### Densities of states near the Fermi level computed for a set of crystals of four elements

Below are calculated densities of states near the Fermi level for 13 crystals of four elements. The method throughout is PBEsol+D3, and the code is GPAW 26.7.0. We did not relax the structures again here. They come from an earlier relaxation with r2SCAN. We list the mean atomic mass for reference only, since it comes from the formula and not from the calculations.

```
crystal     structure  mean atomic mass (u)  DOS within 0.2 eV of the Fermi level (states/eV per atom)
ZnInBiTe          R3m                   129                                                      0.040
CdCu2PbTe4      I-42m                   120                                                      0.257
LuZnCuAs2        P3m1                    91                                                      0.068
InCdCuO3         P3m1                    56                                                      0.369
Si2GeSnC2        Imm2                    45                                                      0.256
AlGa3As3N        Pmm2                    59                                                      0.032
Al2Ga2SbN3         Pm                    45                                                      0.096
Al3SbPN            Cm                    41                                                      0.157
BeCuSn2As4        I-4                    76                                                      0.372
AlGa3Sb3N        Pmm2                    77                                                      0.139
BeSn2PbAs4        I-4                    94                                                      0.494
In4TeSeO4        Cmmm                    73                                                      0.215
AlGa3P2N2          Cm                    41                                                      0.035
```

The highest density of states near the Fermi level belongs to BeSn2PbAs4, with 0.494 states/eV per atom, and the lowest density of states near the Fermi level to AlGa3As3N, with 0.032 states/eV per atom. Do not look for a trend between the mean atomic mass and the density of states near the Fermi level here, because the table does not show one.